This table gathers 13 crystals of space group P-3m1 that contain nickel and gives the minimum optical phonon frequency, volume per atom, maximum zone-centre phonon frequency without LO shift and elastic constant C11 of each, as PET-OMat-S predicts them in UPET 0.3.1.

```
crystal      min. optical phonon at Γ (cm⁻¹)  volume per atom (Å³)  max. phonon at Γ, no LO shift (cm⁻¹)  C11 (GPa)
NiCu3Pt2                                40.6                 13.15                                269.85     325.84
Ni2HgSe3                                49.9                 19.81                                280.32      90.21
Co3Ni2Ir                                63.4                 11.75                                261.83     407.48
Co2NiGe6                                64.0                 15.18                                254.35     173.94
Ni2IrSi6                                65.0                 14.12                                372.26     194.06
FeNi5                                   74.9                 10.91                                300.46     315.88
Al6Co3Ni2Ag                             76.4                 12.59                                333.96     260.45
Co2NiRu3                                93.0                 12.43                                253.77     362.76
Ni2Pd                                   96.2                 12.49                                264.60     303.23
Al3NiCu2                               103.0                 12.73                                322.18     226.84
FeCoNi2                                104.3                 10.99                                286.15     290.72
Ni3PdSi2                               118.7                 11.85                                382.95     310.76
MnNiP2                                 154.6                 12.57                                334.15     244.49
```

Where the volume per atom is larger, the elastic constant C11 tends to be lower. With a volume per atom of 13.15 Å³, NiCu3Pt2 outranks FeCoNi2 at 10.99 Å³. Its elastic constant C11, however, comes out higher: 325.84 GPa for NiCu3Pt2 against 290.72 GPa for FeCoNi2. The elastic constant C11 ranges from 90.21 GPa for Ni2HgSe3 up to 407.48 GPa for Co3Ni2Ir.